## Crystals of space group Fd-3m: calculated transverse speed of sound and formation energy

The table contains 10 crystals of space group Fd-3m. For each crystal it shows the transverse speed of sound and formation energy, calculated with r2SCAN in the unnamed plane-wave code.

| crystal | transverse speed of sound (km/s) | formation energy (eV/atom) |
|---|---|---|
| SnSe2 | 2.05 | -0.42 |
| VAgO3 | 2.95 | -1.69 |
| SnS2 | 2.64 | -0.51 |
| LiZn | 2.67 | -0.21 |
| AgNbO3 | 3.21 | -2.01 |
| LiReO4 | 1.51 | -1.95 |
| TaAgO3 | 2.96 | -2.17 |
| LiAl | 4.80 | -0.20 |
| Fe3O4 | 3.45 | -1.54 |
| AgPO3 | 4.02 | -1.31 |

Knowing the transverse speed of sound of a crystal in this table does not tell us much about its formation energy. LiAl has the highest transverse speed of sound, 4.80 km/s. LiReO4 has the lowest, 1.51 km/s.